## Results for crystals that contain niobium, bulk modulus, minimum optical phonon frequency, shear modulus and elastic constant C33

With MACE-MPA-0 in MACE 0.3.16, the bulk modulus, minimum optical phonon frequency, shear modulus and elastic constant C33 were calculated for 10 crystals that contain niobium. The results are listed in the table.

```json
[
  {"crystal": "LiNbO3 (R-3)", "bulk modulus (GPa)": 74.9, "min. optical phonon at Γ (cm⁻¹)": 151, "shear modulus (GPa)": 30.9, "C33 (GPa)": 128},
  {"crystal": "YNbSi4 (I4/mmm)", "bulk modulus (GPa)": 90.0, "min. optical phonon at Γ (cm⁻¹)": -77, "shear modulus (GPa)": 60.1, "C33 (GPa)": 150},
  {"crystal": "Sr2NbSnO6 (P4/m)", "bulk modulus (GPa)": 124.7, "min. optical phonon at Γ (cm⁻¹)": 24, "shear modulus (GPa)": 70.2, "C33 (GPa)": 255},
  {"crystal": "Ta3Nb3C2S4 (P-3m1)", "bulk modulus (GPa)": 173.9, "min. optical phonon at Γ (cm⁻¹)": 16, "shear modulus (GPa)": 42.4, "C33 (GPa)": 278},
  {"crystal": "Ti2NbRu3 (P4/mmm)", "bulk modulus (GPa)": 218.0, "min. optical phonon at Γ (cm⁻¹)": 82, "shear modulus (GPa)": 71.6, "C33 (GPa)": 285},
  {"crystal": "Ca2NbAlO6 (P4/mmm)", "bulk modulus (GPa)": 180.0, "min. optical phonon at Γ (cm⁻¹)": -72, "shear modulus (GPa)": 92.7, "C33 (GPa)": 294},
  {"crystal": "ZrTaNbO6 (P3m1)", "bulk modulus (GPa)": 264.3, "min. optical phonon at Γ (cm⁻¹)": 64, "shear modulus (GPa)": 75.3, "C33 (GPa)": 312},
  {"crystal": "Nb3Cr3Si2 (R32)", "bulk modulus (GPa)": 209.1, "min. optical phonon at Γ (cm⁻¹)": 137, "shear modulus (GPa)": 99.0, "C33 (GPa)": 318},
  {"crystal": "ZrHf2NbO8 (R3m)", "bulk modulus (GPa)": 259.3, "min. optical phonon at Γ (cm⁻¹)": 82, "shear modulus (GPa)": 95.1, "C33 (GPa)": 320},
  {"crystal": "NbSiN2 (P3m1)", "bulk modulus (GPa)": 231.3, "min. optical phonon at Γ (cm⁻¹)": 164, "shear modulus (GPa)": 101.6, "C33 (GPa)": 351}
]
```

- A tendency is seen between elastic constant C33 and shear modulus. Where the elastic constant C33 is higher, the shear modulus is mostly higher too.
- Against this tendency, the shear modulus of Ta3Nb3C2S4 (42.4 GPa) is lower than that of YNbSi4 (60.1 GPa), although Ta3Nb3C2S4 has a higher elastic constant C33 (278 GPa against 150 GPa).
- Of all entries, the shear modulus of NbSiN2 is highest (101.6 GPa). That of LiNbO3 is lowest (30.9 GPa).

Negative values in the table stand for imaginary frequencies. Where such a value appears, the structure is not stable in the form given.